### Computed distance to the site's neighbours and change in volume per atom for point defects in crystals that contain selenium

The table below lists the distance to the site's neighbours and change in volume per atom of 15 point defects in crystals that contain selenium, all calculated with HSE06 in VASP 6.6.1.

```
crystal,crystal structure,defect,mean distance to neighbours (Å),change in volume (%)
SrCuSeF,P4/nmm,12.5% Na,2.35,-0.161
PbSe,rock salt,"Nb-doped, cell of 54 atoms",2.79,-1.276
Mo3Se4,R-3,"Te-doped, cell of 28 atoms",2.72,0.497
Ag2HgSiTe2Se2,C2,"Li-doped, cell of 32 atoms",2.69,-1.165
MgZnSe2,Cm,"Ni-doped, +0.8% biaxial strain in the (10-10) plane, cell of 32 atoms",2.46,-0.283
InHgPSe,R3m,25% Ga,2.45,-2.892
PbSe2,I4/mcm,"In-doped, cell of 24 atoms",3.13,-1.178
Ga4SnSb2Se,I-42m,"Bi-doped, cell of 40 atoms",2.71,0.532
ScInSe2,R3m,"As-doped, cell of 52 atoms",2.78,-0.006
CdSe,rock salt,"In-doped, cell of 54 atoms",2.79,0.347
Ga2CuAgTe2Se2,C2,10% Zn,2.55,-0.556
BeSe,zinc blende,3.7% I,2.50,1.065
Bi2SeO2,I4/mmm,25% Ga,1.90,-0.335
ZnSe,zinc blende,"Cd-doped, cell of 54 atoms",2.61,0.904
InAgSe2,I-42d,"As-doped, cell of 40 atoms",2.61,-0.108
```

In this table, distance to the site's neighbours and change in volume per atom show no clear relation to each other.